Table of minimum optical phonon frequency, band gap, maximum zone-centre phonon frequency without LO shift and mean nearest-neighbour distance for crystals of three elements

The table lists the minimum optical phonon frequency, band gap, maximum zone-centre phonon frequency without LO shift and mean nearest-neighbour distance of 17 crystals of three elements, calculated with r2SCAN in the unnamed plane-wave code.

| crystal | min. optical phonon at Γ (cm⁻¹) | band gap (eV) | max. phonon at Γ, no LO shift (cm⁻¹) | mean nearest-neighbour distance (Å) |
|---|---|---|---|---|
| Pb2SO5 (C2/m) | 36 | 3.61 | 1091.9 | 1.79 |
| ZnAl2Se4 (I-4) | 85 | 2.87 | 377.5 | 2.41 |
| CdGeO3 (R-3) | 114 | 2.31 | 704.0 | 1.95 |
| Zn3CdS4 (P-43m) | 71 | 2.30 | 323.7 | 2.37 |
| ZnCd5S6 (P3m1) | 26 | 1.60 | 325.7 | 2.49 |
| AlGaTe5 (I-4) | 70 | 1.52 | 325.6 | 2.71 |
| TiSnS4 (I-4) | 81 | 1.28 | 417.7 | 2.30 |
| Al5CuSe8 (F-43m) | 88 | 1.12 | 391.2 | 2.44 |
| Cd4Te3Se (Pm) | 28 | 0.93 | 171.5 | 2.75 |
| Al2In3N5 (I-4m2) | 88 | 0.85 | 709.2 | 2.03 |
| MgCdS2 (P4/mmm) | 86 | 0.73 | 279.6 | 2.67 |
| Cd3TeSe2 (P3m1) | 27 | 0.56 | 189.0 | 2.68 |
| In5As4P (Imm2) | 47 | 0.24 | 311.8 | 2.61 |
| WSi3O8 (Immm) | 217 | 0.20 | 942.8 | 1.80 |
| In4CuAg (I422) | 57 | 0.00 | 184.1 | 2.83 |
| Sr2MnO3 (Immm) | 125 | 0.00 | 534.6 | 2.14 |
| Al4Ni3Rh (P4/mmm) | 138 | 0.00 | 405.4 | 2.49 |

Most crystals with a larger mean nearest-neighbour distance show a lower maximum zone-centre phonon frequency without LO shift, although the pattern is not strict. Al4Ni3Rh has a larger mean nearest-neighbour distance than Zn3CdS4 (2.49 Å against 2.37 Å), yet its maximum zone-centre phonon frequency without LO shift is higher: 405.4 cm⁻¹ against 323.7 cm⁻¹. Likewise, AlGaTe5 has a larger mean nearest-neighbour distance than MgCdS2, with 2.71 Å against 2.67 Å, and yet the maximum zone-centre phonon frequency without LO shift of AlGaTe5, at 325.6 cm⁻¹, is higher than the value of 279.6 cm⁻¹ for MgCdS2.